Table of shear modulus, elastic constant C33, elastic constant C44 and transverse speed of sound for crystals of four elements

VASP calculations with r2SCAN gave the shear modulus, elastic constant C33, elastic constant C44 and transverse speed of sound of the 14 crystals of four elements in the table.

\begin{tabular}{lrrrr}
\hline
crystal & shear modulus (GPa) & C33 (GPa) & C44 (GPa) & transverse speed of sound (km/s) \\
\hline
In2CuBiSe2 (I-4m2) & 18.4 & 59.5 & 24 & 1.71 \\
MgCd2Te2Se (P3m1) & 14.6 & 70.9 & 13 & 1.71 \\
AlCd2AgS4 (I-42m) & 18.9 & 75.8 & 26 & 2.08 \\
TiCdCu2Se4 (I-42m) & 17.1 & 80.5 & 20 & 1.79 \\
MgHg3Se2S2 (R3m) & 15.1 & 86.0 & 13 & 1.52 \\
MgSnPbSe3 (P3m1) & 29.3 & 90.7 & 39 & 2.16 \\
LuBi2ClO4 (P4/mmm) & 44.3 & 93.8 & 26 & 2.25 \\
Al3BiSbAs (P3m1) & 32.8 & 116.0 & 29 & 2.61 \\
Al2GaInP4 (P-4m2) & 47.8 & 124.3 & 61 & 3.71 \\
GaWBiO6 (P312) & 65.4 & 176.1 & 70 & 2.85 \\
BaSbPO2 (P4/mmm) & 58.8 & 185.3 & 41 & 3.17 \\
LaAlPbO4 (I4mm) & 55.9 & 214.8 & 35 & 2.64 \\
AlBPN (P3m1) & 127.5 & 408.5 & 90 & 6.52 \\
Hf2SiGeO8 (I-4m2) & 106.6 & 485.4 & 105 & 3.82 \\
\hline
\end{tabular}

On the whole, the shear modulus is higher for crystals whose elastic constant C33 is higher. Not every pair fits. Although the elastic constant C33 of MgHg3Se2S2 is higher than that of In2CuBiSe2 (86.0 GPa, 59.5 GPa), its shear modulus, 15.1 GPa, is lower than the 18.4 GPa of In2CuBiSe2. LaAlPbO4 is another exception: its elastic constant C33 is higher than that of GaWBiO6 (214.8 GPa against 176.1 GPa), yet its shear modulus, 55.9 GPa, is lower than the 65.4 GPa of GaWBiO6. The elastic constant C33 ranges from 59.5 GPa for In2CuBiSe2 to 485.4 GPa for Hf2SiGeO8. Averaged over the 5 crystals that contain selenium, the elastic constant C33 is 77.5 GPa, against 208.9 GPa for the rest.